Crystals that contain boron: transverse speed of sound, longitudinal speed of sound and extinction coefficient at 193 nm

Here you will find 8 crystals that contain boron, each with its transverse speed of sound, longitudinal speed of sound and extinction coefficient at 193 nm as calculated in VASP at the PBEsol level.

```
crystal,transverse speed of sound (km/s),longitudinal speed of sound (km/s),extinction coefficient at 193 nm
Mg3BN3 (P4/mmm),4.3,8.228,1.026
BAs (zinc blende),4.9,7.720,3.288
CuBS2 (I-42d),4.0,7.219,1.238
CuBSeS (I2_12_12_1),3.3,6.094,1.879
CuBSeS (P-4),3.4,6.131,1.815
ScB3N4 (P-43m),4.4,10.112,0.994
CuBSe2 (I-42d),3.0,5.424,2.114
BP (zinc blende),7.4,11.356,3.854
```

In this table, the extinction coefficient at 193 nm and the transverse speed of sound show no clear relation. Of all the crystals listed, BP comes out with the highest extinction coefficient at 193 nm (3.854), while ScB3N4 has the lowest (0.994).